For 18 crystals of space group R3m, we calculated the volume per atom and density with PET-MAD-S 1.6 in UPET, and the results are listed in the table.

| crystal | volume per atom (Å³) | density (g/cm³) |
|---|---|---|
| K3Li3AsP | 27.389 | 1.85 |
| Al4P3N | 17.827 | 2.50 |
| Si4Ge | 20.632 | 2.98 |
| Al2AsP | 21.701 | 3.06 |
| VAlC2 | 11.767 | 3.60 |
| Ga4P3N | 17.909 | 4.47 |
| MgSnSb2 | 34.834 | 4.61 |
| Ga2CS | 15.991 | 4.76 |
| In5SbAsP3 | 27.919 | 5.14 |
| Sn4Te3SeS4 | 28.193 | 5.23 |
| ZrTiC | 15.416 | 5.43 |
| GaInSbAs | 28.807 | 5.49 |
| Cd3HgTe3S | 32.687 | 6.05 |
| CuPb4Se4S4 | 26.569 | 6.43 |
| Sn2Pb3SeS4 | 26.520 | 6.68 |
| CdPbTeS | 27.219 | 7.31 |
| GePb5C4 | 21.238 | 9.04 |
| HfTa2WC4 | 11.183 | 14.33 |

The highest density in the table belongs to HfTa2WC4, at 14.33 g/cm³, and the lowest to K3Li3AsP, at 1.85 g/cm³. Sorting the table by density does not put the volume per atom in any recognisable order. We compute density as mean atomic mass divided by volume per atom. Taking u for the mass and Å³ for the volume, a factor of 1.6605 brings the result to g/cm³. The mean density is 3.05 g/cm³ for the 3 crystals that contain aluminium and 5.99 g/cm³ for all the others.